### A comparison of films with (010) faces by electron affinity and minimum direct gap

For this report I calculated the electron affinity and minimum direct gap of 7 films with (010) faces with PBE+D3, using CP2K, and the results are collected in the table. The atomic positions and cell shapes come from a relaxation that I had done before with PBE.

| crystal | crystal structure | film | electron affinity (eV) | minimum direct gap (eV) |
|---|---|---|---|---|
| AlGa3Bi2As2(010) | Cm | 10.8 Å | 4.071 | 0.44 |
| GaInS3(010) | Cm | 3.8 Å | 3.981 | 2.35 |
| BaCa2F6(010) | Immm | 11.7 Å | 1.883 | 5.16 |
| GaInAsP(010) | Cm | 10.3 Å | 4.091 | 1.07 |
| Al5Ga5In5Sb6As9(010) | – | 10 Å, Sb at the surface | 4.063 | 0.44 |
| Ag2O3(010) | Fdd2 | 9.7 Å | 6.741 | 0.29 |
| SiCO4(010) | Cc | 3.9 Å | 2.237 | 6.05 |

The electron affinity ranges from 1.883 eV for BaCa2F6(010) to 6.741 eV for Ag2O3(010). There is a rough trend in the table. The crystals with a larger electron affinity usually have a smaller minimum direct gap. An example that breaks the pattern is GaInAsP(010) compared with Al5Ga5In5Sb6As9(010). Its electron affinity (4.091 eV) is larger than that of Al5Ga5In5Sb6As9(010) (4.063 eV), and still its minimum direct gap (1.07 eV) is larger than the 0.44 eV of Al5Ga5In5Sb6As9(010).